Calculated formation energy, volume per atom and maximum atomic spin moment of crystals that contain rubidium

This table collects PBE+U results for the formation energy, volume per atom and maximum atomic spin moment of 16 crystals that contain rubidium. I performed the calculations with VASP 6.6.1. The mean atomic mass is taken from the formula of each crystal and does not come from the computations.

| crystal | structure | formation energy (eV/atom) | mean atomic mass (u) | volume per atom (Å³) | max. spin moment of an atom (μB) |
|---|---|---|---|---|---|
| RbMnP3O9 | R3 | −2.66 | 27.0 | 17.03 | 4.7 |
| Rb2Mn2FeO4 | C2/c | −1.68 | 44.5 | 17.01 | 4.5 |
| Rb2Mn2CoO4 | C2/c | −1.64 | 44.9 | 17.06 | 4.5 |
| Rb2K4Fe2O5 | C2/m | −1.49 | 39.9 | 21.60 | 3.6 |
| RbZnCoF6 | Imma | −2.58 | 36.0 | 15.77 | 3.2 |
| Rb4YCoO5 | Cmcm | −1.79 | 51.8 | 20.31 | 3.0 |
| Rb2Co4O7 | C2/m | −1.34 | 39.9 | 11.99 | 2.9 |
| Rb3Mn2O2F7 | C2/c | −2.54 | 37.9 | 17.22 | 2.8 |
| Cs2RbCo2F7 | Fmmm | −2.69 | 50.2 | 17.56 | 2.8 |
| Rb2Ti3CrO9 | C2/m | −2.93 | 34.0 | 14.41 | 2.1 |
| Rb2Li3NiO4 | Ibam | −1.67 | 31.4 | 13.88 | 2.0 |
| RbNiP3O9 | P-6c2 | −2.51 | 27.2 | 14.08 | 1.8 |
| RbNiRhF6 | Imma | −2.35 | 40.1 | 15.69 | 1.8 |
| RbVNiO4 | Pnma | −2.01 | 37.0 | 19.04 | 1.8 |
| Rb2VO3 | Cmce | −2.23 | 45.0 | 20.60 | 0.9 |
| Rb2TaVO6 | C2/m | −2.65 | 49.9 | 16.26 | 0.0 |

I find no clear relation between the maximum atomic spin moment and the formation energy in this set. Among the crystals, 3 contain vanadium. Their mean maximum atomic spin moment is 0.9 μB, compared with 3.1 μB for the others.